The mean nearest-neighbour distance and surface energy of 16 films that contain gallium were calculated with SevenNet-l3i5 in SevenNet 0.13.0, and the results are collected in the following table.

| crystal | crystal structure | film | mean nearest-neighbour distance (Å) | surface energy (J/m²) |
|---|---|---|---|---|
| GaInSb2(11-20) | P3m1 | 4.5 Å | 2.6977 | 0.29 |
| AlGa2Sb2As(11-20) | P3m1 | 8.5 Å | 2.5638 | 0.44 |
| GaInAs2(11-20) | P3m1 | 6.3 Å | 2.5169 | 0.43 |
| Ga3In2As5(11-20) | R3m | 8.4 Å | 2.5036 | 0.45 |
| AlGa2SbAs2(100) | Pmn2_1 | 8.2 Å | 2.4931 | 0.52 |
| GaMo4Se8(001) | F-43m | 10.1 Å | 2.4745 | 0.25 |
| AlGa2As3(11-20) | P3m1 | 8.1 Å | 2.4580 | 0.59 |
| GaNi2Bi(010) | Pmc2_1 | 12.0 Å | 2.4519 | 0.58 |
| AlGaCo2(110) | P4/mmm | 6.1 Å | 2.4437 | 1.58 |
| Ga3InAs2P2(010) | Cm | 10.0 Å | 2.4122 | 0.58 |
| AlGa2InP4(010) | Cm | 9.9 Å | 2.3797 | 0.63 |
| V4GaS8(001) | F-43m | 4.8 Å | 2.2833 | 0.27 |
| ScGaO3(11-20) | R-3 | 7.8 Å | 1.9472 | 1.21 |
| GaInCu2O4(11-20) | P-3m1 | 7.8 Å | 1.8988 | 0.66 |
| Al2GaInN4(11-20) | P3m1 | 6.5 Å | 1.8865 | 1.47 |
| Ga2O3(001) | C2/m | 17.1 Å | 1.8721 | 0.98 |

There is a general tendency for the surface energy to be lower in crystals whose mean nearest-neighbour distance is larger, even if not every pair follows it. AlGa2SbAs2(100) and V4GaS8(001) go against this tendency. AlGa2SbAs2(100) has the larger mean nearest-neighbour distance (2.4931 Å against 2.2833 Å), yet its surface energy is higher: 0.52 J/m² against 0.27 J/m². Compare AlGa2As3(11-20) and AlGaCo2(110). Their mean nearest-neighbour distance is almost equal (2.4580 Å and 2.4437 Å), while the surface energy is 0.59 J/m² for the first and 1.58 J/m² for the second. The mean nearest-neighbour distance is largest for GaInSb2(11-20), at 2.6977 Å, and smallest for Ga2O3(001), at 1.8721 Å.